Calculated Debye temperature, mean nearest-neighbour distance and formation energy of crystals of space group Pmm2

The following table gives calculated values for the Debye temperature, mean nearest-neighbour distance and formation energy of 8 crystals of space group Pmm2. The calculations were carried out in UPET 0.3.1 with PET-OMat-S.

| crystal | elastic Debye temperature (K) | mean nearest-neighbour distance (Å) | formation energy (eV/atom) |
|---|---|---|---|
| CdHgTeSe | 150.90 | 2.757 | −0.3462 |
| Co3CuAg2Sn2 | 251.73 | 2.685 | 0.2130 |
| TiWGe2 | 326.84 | 2.679 | −0.1180 |
| Ti2NbMoSi4 | 418.53 | 2.611 | −0.3768 |
| Fe8Co4NiPd3 | 269.98 | 2.521 | 0.0188 |
| Co4Ni2Cu5Pt | 362.16 | 2.493 | 0.0662 |
| MnFe2CoNi8 | 483.46 | 2.476 | −0.0862 |
| Ni2PtSi | 258.54 | 2.429 | −0.3430 |

For the crystals listed, mean nearest-neighbour distance and formation energy appear to be unrelated. The formation energy ranges from −0.3768 eV/atom for Ti2NbMoSi4 to 0.2130 eV/atom for Co3CuAg2Sn2.